# Comparison of point defects in crystals that contain tellurium by change in volume per atom and distance to the site's neighbours

The change in volume per atom and distance to the site's neighbours of 15 point defects in crystals that contain tellurium follow, all computed in CP2K with PBEsol.

| crystal | crystal structure | defect | change in volume (%) | mean distance to neighbours (Å) |
|---|---|---|---|---|
| HgTe | zinc blende | Rh-doped, cell of 32 atoms | -1.828 | 2.573 |
| SnTe | rock salt | I-doped, cell of 32 atoms | 1.079 | 3.312 |
| GeSn2Te2Se | P3m1 | Bi-doped, cell of 24 atoms | 0.348 | 2.940 |
| InCdSbTe | R3m | Si-doped, cell of 28 atoms | -2.440 | 2.582 |
| CdHg4Te5 | I-4m2 | Cu-doped, cell of 30 atoms | -2.468 | 2.577 |
| Cd2TeSe | R3m | 14.3% P | -2.577 | 2.499 |
| PtTe2 | CdI2 type | Fe-doped, cell of 27 atoms | -1.650 | 2.576 |
| GePbTeS | R3m | In-doped, cell of 28 atoms | -1.558 | 2.711 |
| TiTeO | P3m1 | Bi-doped, cell of 27 atoms | 2.530 | 2.592 |
| ZnCdTe2 | P3m1 | 12.5% As | -3.511 | 2.480 |
| VAg3Te4 | P-43m | Bi-doped, cell of 32 atoms | -0.025 | 2.778 |
| Zn2TeSe | P-4m2 | 12.5% Sb | -0.116 | 2.576 |
| ZnTe | zinc blende | 12.5% Cl | -0.766 | 2.610 |
| PbTe | rock salt | W-doped, cell of 32 atoms | -1.847 | 2.860 |
| Hg2TeSe | R3m | In-doped, cell of 28 atoms | 0.657 | 2.732 |

As a rule, where the distance to the site's neighbours is larger, the change in volume per atom is larger too. Compare W-doped PbTe with Bi-doped TiTeO: the distance to the site's neighbours of W-doped PbTe is larger at 2.860 Å (against 2.592 Å), but its change in volume per atom of -1.847 % is smaller than the 2.530 % of Bi-doped TiTeO. Averaged over the 4 crystals that contain cadmium, the distance to the site's neighbours is 2.534 Å. The others average 2.751 Å. Of all entries, ZnCdTe2 with 12.5% As shows the smallest distance to the site's neighbours, 2.480 Å, and I-doped SnTe the largest distance to the site's neighbours, 3.312 Å. The crystals Rh-doped HgTe and Bi-doped TiTeO have nearly the same distance to the site's neighbours, 2.573 Å and 2.592 Å, but clearly different changes in volume per atom, -1.828 % and 2.530 %.